## Debye temperature, elastic constant C11, elastic constant C13 and elastic constant C12 for a set of crystals of three elements

This table covers 11 crystals of three elements. For each, it gives the Debye temperature, elastic constant C11, elastic constant C13 and elastic constant C12, calculated with PET-MAD-S 1.6 in UPET 0.3.1.

| crystal | structure | elastic Debye temperature (K) | C11 (GPa) | C13 (GPa) | C12 (GPa) |
|---|---|---|---|---|---|
| K2Na3I5 | I4/mmm | 158 | 25.4 | 6 | 13 |
| Zn5Cd2S7 | R3m | 295 | 103.7 | 45 | 52 |
| BaSrF4 | P4/nmm | 329 | 104.6 | 46 | 45 |
| Al7As6P | R3m | 397 | 132.0 | 34 | 43 |
| Si4Ge5Sn | I-4m2 | 361 | 132.1 | 51 | 32 |
| AlInS3 | R32 | 390 | 153.4 | 57 | 73 |
| Al4P3N | R3m | 573 | 158.7 | 49 | 69 |
| Sc3BN4 | I4/mmm | 843 | 281.6 | 131 | 80 |
| MgGeO3 | R-3 | 717 | 373.6 | 80 | 139 |
| Ta5VN6 | P-6 | 526 | 468.8 | 111 | 218 |
| Al5InN6 | P4/mmm | 906 | 534.4 | 165 | 45 |

A trend links the two properties. When the elastic constant C11 is higher, the Debye temperature is usually higher as well. An exception is Ta5VN6. Its elastic constant C11 of 468.8 GPa is higher than the 281.6 GPa of Sc3BN4. Its Debye temperature of 526 K is lower than the 843 K of Sc3BN4. The 4 crystals that contain nitrogen have a mean Debye temperature of 712 K. The others have a mean of 378 K. For Debye temperature, Al5InN6 stands at the top with 906 K. K2Na3I5 stands at the bottom with 158 K.